The table below gives calculated gap between filled and empty levels and defect formation energy for 6 point defects in crystals that contain arsenic, obtained with PBE as implemented in CP2K.

| crystal | crystal structure | defect | gap between filled and empty levels (eV) | defect formation energy (eV) |
|---|---|---|---|---|
| GaInAsP | P3m1 | In vacancy, cell of 35 atoms | 0.000 | 3.5 |
| AlGa4As5 | Cm | Ga vacancy (site 4 of 4), cell of 29 atoms | 0.000 | 3.4 |
| Al4SbAs2P | Pm | Al-on-As antisite (site 1 of 2), cell of 32 atoms | 0.128 | 3.4 |
| In2AsP | P-4m2 | In interstitial, cell of 33 atoms | 0.000 | 2.8 |
| Al4Ga3As7 | R3m | Al-on-Ga antisite (site 1 of 3), cell of 42 atoms | 0.849 | −0.3 |
| Al2AsP | R3m | P-on-As antisite, cell of 64 atoms | 1.466 | −0.4 |

On the whole, defect formation energy and gap between filled and empty levels move in opposite directions: where the defect formation energy is higher, the gap between filled and empty levels tends to be smaller. One counter-example is the Al-on-As antisite in Al4SbAs2P, whose defect formation energy of 3.4 eV is higher than the 2.8 eV of the In interstitial in In2AsP. Even so, its gap between filled and empty levels is larger, at 0.128 eV compared with 0.000 eV. Defect energies are given for neutral defects, with atoms exchanged with the pure elements.